Table of surface energy and mean nearest-neighbour distance for films that contain tantalum

The values in the table are computed ones: the surface energy and mean nearest-neighbour distance of 8 films that contain tantalum, from MACE-MPA-0 runs in MACE.

| crystal | crystal structure | film | surface energy (J/m²) | mean nearest-neighbour distance (Å) |
|---|---|---|---|---|
| TaWMo(100) | Fmm2 | 7.9 Å | 3.477 | 2.6571 |
| Ta4WMo5(110) | P4/mmm | 9.0 Å | 2.817 | 2.7326 |
| TaNbN(11-20) | P3m1 | 7.8 Å | 2.337 | 2.0900 |
| Ta3As2P(010) | Imm2 | 15.2 Å | 2.293 | 2.5395 |
| TaAsP(010) | C2/m | 10.0 Å | 1.601 | 2.4386 |
| TaNO(001) | P2_1/c | 5.1 Å | 1.230 | 1.9503 |
| LiTaO3(11-20) | R3c | 10.3 Å | 1.150 | 1.9079 |
| TaNb3O8(010) | Cmmm | 7.0 Å | 0.819 | 1.9449 |

The highest surface energy belongs to TaWMo(100) (3.477 J/m²), the lowest surface energy to TaNb3O8(010) (0.819 J/m²). If you compare two crystals from the table, the one with the larger mean nearest-neighbour distance usually also has the higher surface energy.

Compare Ta4WMo5(110) with TaWMo(100). Although Ta4WMo5(110) has a larger mean nearest-neighbour distance (2.7326 Å versus 2.6571 Å), its surface energy is lower (2.817 J/m² versus 3.477 J/m²). The mean surface energy is 1.066 J/m² among the 3 crystals that contain oxygen and 2.505 J/m² among the rest.